Results for films with (100) faces that contain tellurium: band gap, work function, density of states near the Fermi level and surface energy

In this round I calculated band gap, work function, density of states near the Fermi level and surface energy for 9 films with (100) faces that contain tellurium using Quantum ESPRESSO with PBE, and I list the values here.

```
crystal	crystal structure	film	band gap (eV)	work function (eV)	DOS within 0.2 eV of the Fermi level (states/eV per atom)	surface energy (J/m²)
Nb2TeC(100)	Imm2	8.0 Å	0.0	4.37	0.60	0.91
ZrWTe8(100)	P422	13.2 Å	0.0	4.73	0.57	0.15
GaIn2Te3(100)	Immm	6.5 Å	0.0	4.57	0.54	0.33
CrGeTe2(100)	Pnnm	13.6 Å	0.0	4.45	0.27	0.30
TaNbTeC(100)	Imm2	9.6 Å	0.0	4.25	0.51	0.76
ZrMoTe8(100)	P422	13.1 Å	0.0	4.74	0.65	0.18
Pt3Te2Se4(100)	C2/m	13.4 Å	0.0	5.26	0.39	0.61
ZrTe(100)	Pnma	14.8 Å	0.0	4.52	0.79	1.27
HfSiTe(100)	P4/nmm	9.1 Å	0.0	4.21	0.56	1.42
```

On the whole, a smaller work function is mostly found in the crystals whose surface energy is higher. I note an exception in Pt3Te2Se4(100) compared with ZrWTe8(100): its surface energy is higher (0.61 J/m² versus 0.15 J/m²), while its work function is larger (5.26 eV versus 4.73 eV). I find the highest surface energy for HfSiTe(100), at 1.42 J/m², and the lowest surface energy for ZrWTe8(100), at 0.15 J/m².